Crystals that contain zinc: formation energy, band gap, effective electron mass and effective hole mass

The table lists the formation energy, band gap, effective electron mass and effective hole mass of 19 crystals that contain zinc, calculated with r2SCAN+D3(BJ) in the unnamed code.

| crystal | formation energy (eV/atom) | band gap (eV) | electron mass (mₑ) | hole mass (mₑ) |
|---|---|---|---|---|
| ZnSnAsP (Cc) | -0.2555 | 0.840 | 0.064 | 0.16 |
| Zn3Te2Se (P3m1) | -0.6052 | 1.084 | 0.138 | 0.27 |
| Zn4Hg4SeS7 (P3m1) | -0.5876 | 0.509 | 0.099 | 0.33 |
| Zn5CdTe5Se (P3m1) | -0.5429 | 0.930 | 0.145 | 0.34 |
| Zn5CdTe5S (P3m1) | -0.5488 | 0.749 | 0.167 | 0.35 |
| NaScZn4N4 (P2/m) | -0.4950 | 1.302 | 0.180 | 0.39 |
| ZnS (zinc blende) | -1.0316 | 2.774 | 0.197 | 0.40 |
| Zn2AlAgSe4 (I-42m) | -0.7611 | 1.726 | 0.144 | 0.40 |
| ZnP2 (Pna2_1) | -0.3140 | 1.637 | 0.480 | 0.41 |
| ZnSn3O4 (Pmm2) | -1.3340 | 0.626 | 0.471 | 0.54 |
| Zn2AlAgS4 (I-42m) | -0.9836 | 2.488 | 0.220 | 0.70 |
| ZrZnO3 (C2/m) | -2.8269 | 3.832 | 0.483 | 0.92 |
| ZrTiZn2O6 (C2/m) | -2.6923 | 2.660 | 1.271 | 0.92 |
| Sc2ZnO4 (spinel) | -3.2249 | 3.689 | 0.479 | 1.00 |
| ZnSnO2 (P2_1/m) | -1.3534 | 1.186 | 0.382 | 1.32 |
| ScZn2Ga3O8 (R-3m) | -2.3141 | 3.312 | 0.288 | 1.48 |
| ZnAl2SiO6 (I4/m) | -2.1453 | 2.567 | 0.353 | 1.71 |
| ZnGa2SiO6 (I4/m) | -1.7557 | 1.451 | 0.312 | 1.74 |
| ZnH10C10N2F4 (P2_1/c) | -0.5603 | 2.904 | 2.582 | 3.47 |

Among the crystals listed, ZnSnAsP has the highest formation energy (-0.2555 eV/atom) and Sc2ZnO4 the lowest (-3.2249 eV/atom). As a rule, though not without exception, the crystals with a larger effective hole mass show a lower formation energy. ZnH10C10N2F4 and ZrZnO3 run against this tendency. The effective hole mass of ZnH10C10N2F4 is larger (3.47 mₑ against 0.92 mₑ), yet its formation energy is higher (-0.5603 eV/atom against -2.8269 eV/atom). A mean formation energy of -2.2058 eV/atom is found for the 8 entries that contain oxygen, as against -0.6078 eV/atom for the others.